Crystals that contain scandium: minimum direct gaps

The table lists the minimum direct gaps of 18 crystals that contain scandium, calculated with HSE03 in the unnamed plane-wave code. Each structure was first relaxed with r2SCAN. The mean atomic mass is not a calculated result but follows from the formula.

```
crystal    structure  mean atomic mass (u)  minimum direct gap (eV)
Sc4AlBN6        P3m1                 25.14                    3.075
YScInN3         I4mm                 48.45                    1.539
Sc2GaInO6         R3                 37.04                    4.708
Sr2ScNbO6     P4/mmm                 40.91                    2.050
Sc3AlN4           Pm                 27.23                    2.592
YSc4GaN6        Cmmm                 35.21                    1.235
Sc4InN5         Immm                 36.47                    1.711
LaLuSc2O6      I-42m                 49.98                    4.634
Sc2AlInO6         R3                 32.77                    5.332
Sc4InN5       I4/mmm                 36.47                    1.058
Sc3In2N5        Immm                 43.45                    1.971
MgSc2HfO6      P-3m1                 38.87                    4.812
Sc4GaN5         Immm                 31.96                    1.716
ScZn3InO6        R3m                 41.08                    2.815
YScSi2O7          C2                 27.46                    6.509
Sc4InBN6        P3m1                 32.46                    1.548
YSc4N5          Immm                 33.88                    1.302
Sc4AlN5         Immm                 27.68                    1.655
```

The minimum direct gap does not follow the mean atomic mass in any clear way here. The 7 crystals that contain oxygen average 4.409 eV in minimum direct gap, the others 1.764 eV. Of all entries, YScSi2O7 has the largest minimum direct gap, at 6.509 eV, while Sc4InN5 (I4/mmm) has the smallest, at 1.058 eV.